# Results: mean nearest-neighbour distance, density and formation energy for crystals that contain oxygen

The table below lists the mean nearest-neighbour distance, density and formation energy of 15 crystals that contain oxygen, which I calculated with MACE-MPA-0 in MACE. The mean atomic mass column comes straight from the formula, not from the calculations. I keep in mind that calculations like these say nothing about whether each crystal can be made, and some exist only on paper.

| crystal | structure | mean nearest-neighbour distance (Å) | density (g/cm³) | mean atomic mass (u) | formation energy (eV/atom) |
|---|---|---|---|---|---|
| LaErO3 | P3m1 | 2.32 | 7.81 | 70.83 | -3.622 |
| SrCuPbO3 | C2/c | 2.18 | 7.37 | 67.73 | -1.591 |
| Ba2ScTaO6 | Fm-3m | 2.21 | 6.89 | 59.66 | -3.337 |
| Hf3TiO8 | Pm-3m | 2.15 | 9.34 | 59.28 | -3.459 |
| LaO2 | I4/mmm | 2.16 | 6.76 | 56.97 | -2.634 |
| AgSbO3 | P4/mbm | 2.12 | 7.31 | 55.53 | -1.027 |
| Zn3CdSn2O8 | Pm | 2.02 | 6.36 | 48.14 | -1.567 |
| ZrHfTiGeO8 | P222 | 1.90 | 6.72 | 43.18 | -3.027 |
| Ba2CaB2O6 | C2/m | 1.74 | 4.50 | 39.30 | -2.991 |
| ZnAlInO4 | Imma | 1.99 | 5.58 | 38.74 | -2.155 |
| La3ScAl4O12 | Im-3m | 2.04 | 5.89 | 38.08 | -3.337 |
| Be3HgO4 | I-42m | 1.76 | 6.55 | 36.45 | -1.989 |
| Mg3CdO4 | P-43m | 2.03 | 3.89 | 31.17 | -2.324 |
| MgCu2O4 | R3m | 1.95 | 4.84 | 30.77 | -1.186 |
| SiGeO4 | Pmn2_1 | 1.83 | 5.13 | 27.45 | -2.260 |

I get the highest density for Hf3TiO8, at 9.34 g/cm³, and the lowest density for Mg3CdO4, at 3.89 g/cm³. As a rule in this table, a higher mean atomic mass goes together with a higher density. An exception is Ba2CaB2O6: its mean atomic mass is higher than that of Be3HgO4 (39.30 u against 36.45 u), yet its density is lower (4.50 g/cm³ against 6.55 g/cm³). Density is mean atomic mass divided by volume per atom. For Ba2CaB2O6 the mean atomic mass is higher than for Be3HgO4, but the volume per atom is larger still, 14.502 Å³ against 9.243 Å³. This outweighs the mass, so Ba2CaB2O6 comes out less dense.